**Crystals that contain calcium compared by density of states near the Fermi level, net spin moment per atom and degree of spin polarisation near the Fermi level**

Here we compare 19 crystals that contain calcium by their density of states near the Fermi level, net spin moment per atom and degree of spin polarisation near the Fermi level. The values are not measured but calculated, with r2SCAN in VASP 6.6.1. The geometries were not relaxed with the method used here but beforehand with PBEsol. The mean atomic mass follows from the formula of each crystal and is not among the calculated results.

| crystal | DOS within 0.2 eV of the Fermi level (states/eV per atom) | mean atomic mass (u) | net moment per atom (μB) | degree of spin polarisation (%) |
|---|---|---|---|---|
| CaMn2P2 (P-3m1) | 0.54 | 42 | 0.95 | 2 |
| Ca3TiAs2C (P-6m2) | 0.50 | 47 | 0.19 | 8 |
| CaCo2As2 (I4/mmm) | 0.46 | 62 | 0.32 | 15 |
| CaMn2Ge2 (I4/mmm) | 0.49 | 59 | 0.99 | 18 |
| Ca2NbFeO6 (P4/mmm) | 0.18 | 32 | 0.44 | 18 |
| CaHfMn4Si4 (C2/m) | 0.49 | 55 | 0.85 | 22 |
| CaZrMn4Si4 (C2/m) | 0.49 | 46 | 0.86 | 22 |
| CaHfFe2O6 (R32) | 0.37 | 43 | 0.84 | 29 |
| CaMn2Sb2 (P-3m1) | 0.68 | 79 | 1.71 | 30 |
| Ca2CoCl2O2 (I4/mmm) | 0.10 | 35 | 0.37 | 36 |
| Ca2ZrMnBi4 (P-4m2) | 0.43 | 133 | 0.36 | 58 |
| Ca2FeCl2O2 (I4/mmm) | 0.20 | 34 | 0.52 | 69 |
| CaCoO2 (P4/mmm) | 0.66 | 33 | 0.52 | 78 |
| CaLaCo2O6 (Fm-3m) | 0.81 | 39 | 0.41 | 82 |
| SrCaHfIrO6 (I-4) | 0.34 | 59 | 0.10 | 91 |
| CaTiAsI (Pmm2) | 0.26 | 72 | 0.50 | 100 |
| Ca2MgOsO6 (Fm-3m) | 0.26 | 39 | 0.20 | 100 |
| CaY2CrO6 (R-3) | 0.54 | 37 | 0.20 | 100 |
| BaCaCr2O6 (P4/mmm) | 0.66 | 38 | 0.40 | 100 |

Knowing the density of states near the Fermi level of a crystal in this table tells us little about its net spin moment per atom. Of all the crystals listed, CaLaCo2O6 has the highest density of states near the Fermi level (0.81 states/eV per atom) and Ca2CoCl2O2 the lowest (0.10 states/eV per atom).